**Calculated shear modulus, density and minimum optical phonon frequency for crystals that contain platinum**

The table lists shear modulus, density and minimum optical phonon frequency for 13 crystals that contain platinum. All values were calculated with EAM in LAMMPS 22 Jul 2025.

\begin{tabular}{lrrr}
\hline
crystal & shear modulus (GPa) & density (g/cm³) & min. optical phonon at Γ (cm⁻¹) \\
\hline
Fe7CoNi5Pt (P4mm) & 46 & 9.64 & 40 \\
Fe2Co2Ni7Pt (Pmm2) & 66 & 10.32 & 90 \\
Fe4CoNi4Pt (Pm) & 53 & 10.38 & 57 \\
Fe2Ni5Pd4Pt (Pm) & 48 & 11.16 & 54 \\
NiCu5AgPt (Pmm2) & 37 & 11.21 & 90 \\
Co2Ni3Pd2Pt (Pmm2) & 58 & 11.73 & 100 \\
Co2NiPt (Cmmm) & 61 & 13.12 & 99 \\
Ni3CuPt2 (P2/m) & 58 & 14.60 & 58 \\
Fe2CoNi2Pt3 (Cmmm) & 50 & 14.84 & 64 \\
FeCo2Pt3 (P4/mmm) & 63 & 16.34 & 65 \\
FeCoPt2 (I-4m2) & 58 & 16.34 & 125 \\
CoPt (Imm2) & 67 & 16.34 & 86 \\
AgAu2Pt3 (Amm2) & 44 & 18.97 & 53 \\
\hline
\end{tabular}

In this table, shear modulus and density show no clear relation. Compare Fe2Co2Ni7Pt and CoPt. The shear modulus is almost equal (66 GPa, 67 GPa). The density is not (10.32 g/cm³, 16.34 g/cm³).